# Results for crystals of two elements: density and volume per atom

Here are 8 crystals of two elements with their density and volume per atom, calculated with PBE using VASP 6.6.1. Only the mean atomic mass is not a result of the calculations, since it follows from the formula.

```
crystal          density (g/cm³)  volume per atom (Å³)  mean atomic mass (u)
TmI4 (P6/mmm)               5.15                  43.6                   135
SiTe7 (Fm-3m)               6.98                  27.4                   115
HgO (P6/mmm)                8.55                  21.0                   108
Ru4Sn (Pm-3m)               8.28                  21.0                   105
Sc4As3 (I-43d)              4.89                  19.6                    58
IrO (NiAs type)            14.38                  12.0                   104
AgO2 (fluorite)             6.76                  11.4                    47
B3N2 (P-3m1)                2.63                   7.6                    12
```

Where the mean atomic mass is higher, the volume per atom tends to be larger too. IrO and Sc4As3 go the other way. The mean atomic mass is 104 u for IrO and 58 u for Sc4As3, so higher for IrO, but the volume per atom of IrO is smaller, 12.0 Å³ against 19.6 Å³. The largest volume per atom belongs to TmI4 (43.6 Å³), while B3N2 has the smallest (7.6 Å³).